Calculated maximum gap near the Fermi level and defect formation energy of point defects in crystals that contain gallium

The table lists maximum gap near the Fermi level and defect formation energy for 10 point defects in crystals that contain gallium, calculated with PBEsol in Quantum ESPRESSO.

```
crystal,crystal structure,defect,max. gap near the Fermi level (eV),defect formation energy (eV)
ScAlGa2O6,Cm,"Li interstitial, cell of 31 atoms",3.33,0.438
Al2GaInO6,R3,"Al-on-Ga antisite, cell of 40 atoms",3.21,-2.879
Al3Ga2P5,Imm2,"Ga-on-Al antisite (site 2 of 2), cell of 30 atoms",1.47,0.337
Sc2AlGaS6,R3,"Ga-on-Sc antisite (site 1 of 2), cell of 30 atoms",1.26,3.418
AlGa2As3,Imm2,"O interstitial, cell of 31 atoms",0.94,-1.550
Al3Ga2In3N8,P3m1,"N vacancy (site 6 of 8), cell of 47 atoms",0.65,3.006
AlGaIn4N6,P3m1,"Ga interstitial, cell of 37 atoms",0.54,3.411
InGaZnO4,R3m,"Ag interstitial, cell of 29 atoms",0.51,4.606
Ga3SbP2,I-4m2,"Ga-on-P antisite, cell of 30 atoms",0.43,1.824
GaInAsP,I2_12_12_1,"Ga vacancy, cell of 31 atoms",0.31,3.490
```

The Al-on-Ga antisite in Al2GaInO6 has the lowest defect formation energy in the table, at −2.879 eV. The highest defect formation energy, 4.606 eV, is found for the Ag interstitial in InGaZnO4. Where the defect formation energy is higher, the maximum gap near the Fermi level is mostly smaller. Against the trend, the Ga-on-Sc antisite in Sc2AlGaS6, although its defect formation energy (3.418 eV) is higher than that of the Ga-on-P antisite in Ga3SbP2 (1.824 eV), has a maximum gap near the Fermi level of 1.26 eV, which is larger than the 0.43 eV of the Ga-on-P antisite in Ga3SbP2. The Li interstitial in ScAlGa2O6 and the O interstitial in AlGa2As3 also depart from the tendency. The Li interstitial in ScAlGa2O6 has the higher defect formation energy (0.438 eV vs. −1.550 eV) but the larger maximum gap near the Fermi level (3.33 eV vs. 0.94 eV). Splitting the table into the 7 crystals that contain aluminium and the rest gives a mean defect formation energy of 0.883 eV for the first group and 3.307 eV for the second.

The defects considered carry no charge. Atoms added or removed are exchanged with the pure elements.